**Table of minimum direct gaps for crystals of space group Pmn2_1**

The table below lists the minimum direct gaps of 8 crystals of space group Pmn2_1, calculated with B3LYP in VASP 6.6.1. The crystal structures were relaxed with PBEsol before these calculations. Unlike the other columns, the mean atomic mass is not computed but simply read off from the formula.

\begin{tabular}{lrr}
\hline
crystal & minimum direct gap (eV) & mean atomic mass (u) \\
\hline
AlHO2 & 8.5 & 15.00 \\
ScHO2 & 6.6 & 19.49 \\
GaHO2 & 5.6 & 25.68 \\
InHO2 & 4.0 & 36.96 \\
AlInAsP & 2.1 & 61.92 \\
GaCd2AgS4 & 2.5 & 66.33 \\
FeTeSe & 1.9 & 87.47 \\
GaAgHg2S4 & 1.6 & 88.38 \\
\hline
\end{tabular}

A larger minimum direct gap tends to come with a lower mean atomic mass in this table. GaCd2AgS4 and AlInAsP go against this: GaCd2AgS4 has a minimum direct gap of 2.5 eV and AlInAsP one of 2.1 eV, but the mean atomic mass is 66.33 u for GaCd2AgS4 and 61.92 u for AlInAsP, so that of GaCd2AgS4 is higher.